Table of band gaps: crystals of two elements

We ran rVV10 calculations in VASP 6.6.1 for 10 crystals of two elements, and the table shows the resulting band gaps. The mean atomic mass column needs no calculation of its own, since the formula fixes it.

| crystal | mean atomic mass (u) | band gap (eV) |
|---|---|---|
| PdTe2 (CdI2 type) | 120.54 | 0.00 |
| PdSe2 (Pa-3) | 88.12 | 0.00 |
| SbTe (P-3m1) | 124.68 | 0.00 |
| VS2 (CdI2 type) | 38.35 | 0.00 |
| LuIr (CsCl type) | 183.59 | 0.00 |
| SnO2 (rutile) | 50.24 | 0.40 |
| InSe (C2/m) | 96.90 | 0.59 |
| Se2C (Pbcn) | 56.65 | 1.68 |
| MoO3 (Pnma) | 35.99 | 1.85 |
| MgO (rock salt) | 20.15 | 4.45 |

On the whole, mean atomic mass and band gap move in opposite directions here: a higher mean atomic mass usually comes with a smaller band gap. An example that goes the other way: the mean atomic mass of InSe (96.90 u) is higher than that of VS2 (38.35 u), and still InSe has a larger band gap, 0.59 eV compared with 0.00 eV. The mean band gap is 2.23 eV for the 3 crystals that contain oxygen and 0.32 eV for all the others.